The table below lists distance to the site's neighbours and change in volume per atom for 18 point defects in crystals that contain hafnium. All values were calculated with rev-vdW-DF2 in VASP.

```
crystal       crystal structure                      defect  mean distance to neighbours (Å)  change in volume (%)
HfSeS                     P-3m1                     12.5% P                            2.566                −1.501
ZrHf4Se10                 P-3m1                    3.33% Sb                            2.889                −0.309
ZrHfTi2Se8                 P3m1                     4.17% P                            2.439                −0.948
ZrHfS4                     C2/m                      25% Bi                            2.704                 2.050
Hf2Se3S                    P3m1  Ta-doped, cell of 24 atoms                            2.564                −1.918
ZrHf2Te2Se4                P3m1   I-doped, cell of 36 atoms                            2.966                 1.320
HfWTe3S                    P3m1  Ta-doped, cell of 24 atoms                            2.515                −1.449
HfSe2                 CdI2 type                      25% Ga                            2.646                −2.359
HfTe2                 CdI2 type   Y-doped, cell of 27 atoms                            3.005                 1.920
HfSnS4                     P3m1  Cl-doped, cell of 24 atoms                            2.664                −0.446
HfMoTe2S2                 P-6m2                    12.5% Bi                            3.258                 0.602
Zr2HfSe6                  P-31m  Sn-doped, cell of 27 atoms                            2.752                 0.635
HfTiSe4                   P-3m1                      25% As                            2.601                −2.468
Zr2HfS6                   P-3m1  Bi-doped, cell of 36 atoms                            2.703                 1.445
HfSnSe4                   P-3m1  Br-doped, cell of 24 atoms                            2.918                 1.326
ZrHf4S10                   C2/m                      10% As                            2.718                −0.623
Hf2PtSn2Se10               P3m1                      10% Cl                            2.860                 0.357
Hf4TeSe7                   P3m1                    4.76% Cl                            2.677                −0.515
```

The change in volume per atom of ZrHfS4 with 25% Bi is the largest here, 2.050 %. The change in volume per atom of HfTiSe4 with 25% As is the smallest, −2.468 %. Crystals with a larger change in volume per atom mostly have a larger distance to the site's neighbours as well. It is a tendency, not a strict rule. Against this, ZrHfS4 with 25% Bi has a larger change in volume per atom than HfMoTe2S2 with 12.5% Bi (2.050 % against 0.602 %). Its distance to the site's neighbours, 2.704 Å, is smaller than that of HfMoTe2S2 with 12.5% Bi, 3.258 Å.